**The degree of spin polarisation near the Fermi level, maximum atomic spin moment and density of states near the Fermi level of crystals of three elements**

For 7 crystals of three elements, the following table gives the degree of spin polarisation near the Fermi level, maximum atomic spin moment and density of states near the Fermi level as calculated with TPSS in Quantum ESPRESSO 7.5. The crystal structures had been relaxed beforehand with PBEsol. The mean atomic mass is not a result of the calculations. It follows directly from the formula.

```
crystal             degree of spin polarisation (%)  max. spin moment of an atom (μB)  DOS within 0.2 eV of the Fermi level (states/eV per atom)  mean atomic mass (u)
Fe5Ni2Pt3 (P4/mmm)                               51                              2.98                                                       0.65                    98
Fe3PtB2 (Fmm2)                                   31                              2.34                                                       0.46                    64
MnFe3N (Pm-3m)                                   43                              3.65                                                       0.60                    47
FeNiB (Ima2)                                     43                              2.14                                                       0.64                    42
Fe3NiB2 (Fmm2)                                   18                              2.24                                                       0.52                    41
FeCoB2 (Pmc2_1)                                  59                              1.20                                                       0.44                    34
FeNiB2 (Amm2)                                    19                              1.25                                                       0.31                    34
```

On the whole, crystals with a higher mean atomic mass also have a larger maximum atomic spin moment, though not every pair follows this. Not all crystals follow this pattern. The mean atomic mass is higher for Fe5Ni2Pt3 (98 u) than for MnFe3N (47 u), whereas the maximum atomic spin moment of Fe5Ni2Pt3 (2.98 μB) is smaller than that of MnFe3N (3.65 μB). Looking down the maximum atomic spin moment column, the largest value belongs to MnFe3N (3.65 μB) and the smallest to FeCoB2 (1.20 μB).